### Worked example: mean nearest-neighbour distance and density of crystals that contain tin

Consider the following 9 crystals that contain tin. Their mean nearest-neighbour distance and density were calculated using Quantum ESPRESSO at the rev-vdW-DF2 level, and the results are given in the table. The mean atomic mass column is obtained from the formula alone, not from the computed results.

```
crystal             mean nearest-neighbour distance (Å)  mean atomic mass (u)  density (g/cm³)
Si3Ge2Sn3C4 (P3m1)                                 2.12                    53            5.230
Ge2Sn3Pb3C4 (P3m1)                                 2.32                    98            7.455
MoSn2S6 (R-3)                                      2.47                    58            4.478
GeSnSeS (P2_1/m)                                   2.56                    76            5.190
ZrSn2Se3S3 (P3m1)                                  2.64                    74            4.993
ReSnSe4 (P-6m2)                                    2.65                   103            7.467
Sn4Se3S (Pm)                                       2.74                    93            5.763
Sn6S (P-31c)                                       2.86                   106            6.664
SnTe (rock salt)                                   3.19                   123            6.294
```

The largest mean nearest-neighbour distance in the table belongs to SnTe, at 3.19 Å, and the smallest to Si3Ge2Sn3C4, at 2.12 Å. The mean atomic mass and the mean nearest-neighbour distance broadly rise together: the crystals with a higher mean atomic mass are, for the most part, those with a larger mean nearest-neighbour distance. This does not hold for every pair. Although the mean atomic mass of Ge2Sn3Pb3C4 (98 u) is higher than that of ZrSn2Se3S3 (74 u), the mean nearest-neighbour distance of Ge2Sn3Pb3C4 is smaller: 2.32 Å against 2.64 Å.